For 14 crystals that contain nitrogen, the volume per atom and band gap were calculated with LAK in VASP 6.6.1 and are given in the table. No calculation lies behind the mean atomic mass. The formula fixes it.

```
crystal      structure  mean atomic mass (u)  volume per atom (Å³)  band gap (eV)
Al2InN3           P3m1                  35.1                12.296            1.8
ZrHf5N6          P-6m2                  89.0                11.888            0.0
Li4IN             R-3m                  28.1                16.029            2.4
SrBe2N2         I4/mcm                  26.7                12.071            2.5
InBN2             P3m1                  38.4                10.931            1.3
Nb2CN           P4/mmm                  53.0                11.250            0.0
V3MoN4           P-6m2                  38.1                 9.169            0.0
InAlN2           P-6m2                  42.5                12.900            1.4
Sc2InB2N5         R-3m                  29.6                 9.563            0.9
InAsN2           P-4m2                  54.4                15.246            0.0
MoN          NiAs type                  55.0                10.308            0.0
Ti6AlTlN2        Fm-3m                  54.7                14.782            0.0
Ta2N             P-31m                 125.3                13.675            0.0
HfN        zinc blende                  96.2                14.870            0.0
```

Of all entries, Li4IN has the largest volume per atom, at 16.029 Å³, and V3MoN4 the smallest, at 9.169 Å³. Knowing the volume per atom of a crystal in this table says little about its mean atomic mass.